**Table of distance to the site's neighbours, maximum gap near the Fermi level and substitution energy for nitrogen-doped crystals**

Using PBEsol in VASP, we calculate the distance to the site's neighbours, maximum gap near the Fermi level and substitution energy for each of 6 nitrogen-doped crystals. The table shows the values.

\begin{tabular}{lrrrrr}
\hline
crystal & crystal structure & defect & mean distance to neighbours (Å) & max. gap near the Fermi level (eV) & substitution energy (eV) \\
\hline
SiC & zinc blende & N-doped, cell of 54 atoms & 1.912 & 1.219 & -1.009 \\
Nb2O5 & Pbam & N-doped, cell of 28 atoms & 1.955 & 1.225 & 4.969 \\
SnO2 & P4\_2/mnm & N-doped, −0.8\% biaxial strain in the (001) plane, cell of 24 atoms & 2.098 & 0.809 & 4.592 \\
MnS & R-3m & N-doped, cell of 28 atoms & 2.031 & 0.485 & 0.822 \\
TiO2 & P4\_2/mnm & N-doped, −1.2\% biaxial strain in the (001) plane, cell of 24 atoms & 1.972 & 1.258 & 5.019 \\
ZnCd2Te2Se & P3m1 & N-doped, cell of 24 atoms & 2.171 & 0.225 & 3.137 \\
\hline
\end{tabular}

In most cases, a larger maximum gap near the Fermi level goes with a smaller distance to the site's neighbours. N-doped TiO2 and N-doped SiC go against this tendency. The maximum gap near the Fermi level of N-doped TiO2 is larger (1.258 eV against 1.219 eV), yet its distance to the site's neighbours is larger (1.972 Å against 1.912 Å). N-doped ZnCd2Te2Se has the largest distance to the site's neighbours in the table, 2.171 Å, and N-doped SiC has the smallest distance to the site's neighbours, 1.912 Å.

All defects here are neutral. Their energies assume that atoms are exchanged with the pure elements.